## Formation energy, density of states near the Fermi level and volume per atom for a set of crystals that contain gold

This entry covers 18 crystals that contain gold. Their formation energy, density of states near the Fermi level and volume per atom were calculated with PW91, using SIESTA.

```
crystal,structure,formation energy (eV/atom),DOS within 0.2 eV of the Fermi level (states/eV per atom),volume per atom (Å³)
AuPd3,Cu3Au type,-0.04,1.263,15.973
LaZrCoAu,Amm2,-0.29,0.879,21.521
Cu2AuAsSe4,P-42m,0.04,0.634,24.031
Cu2AuAsTe4,P-42m,0.15,0.618,29.068
Ni3AuSn4,P2/m,-0.12,0.548,19.062
La2GaAgAu4,R-3m,-0.57,0.525,22.172
La2AlAgAu4,R-3m,-0.59,0.498,22.131
AlNiCuAu,F-43m,-0.21,0.442,13.854
CoAuSi2,Pmn2_1,-0.06,0.368,14.543
CuAu3Sn4,C2/m,-0.07,0.353,23.005
Cu3AuSn4,C2/m,-0.01,0.335,20.410
Mg5Au,R32,-0.21,0.314,20.368
Au5Sn,R32,-0.04,0.282,18.767
InAu2,P6_3/mmc,-0.09,0.280,19.604
Ag2AuSn,Pmm2,-0.05,0.271,19.626
Cd2Au3,C2/m,-0.16,0.268,19.030
Cu3Au3Sn2,R-3m,0.06,0.262,17.546
Cs2AuPtF6,Fm-3m,-1.95,0.190,18.609
```

No clear link between formation energy and density of states near the Fermi level appears here. Of all entries, Cu2AuAsTe4 shows the highest formation energy (0.15 eV/atom). The lowest formation energy belongs to Cs2AuPtF6 (-1.95 eV/atom).

PW91 usually gives volumes slightly larger than measured. Densities therefore come out slightly too low.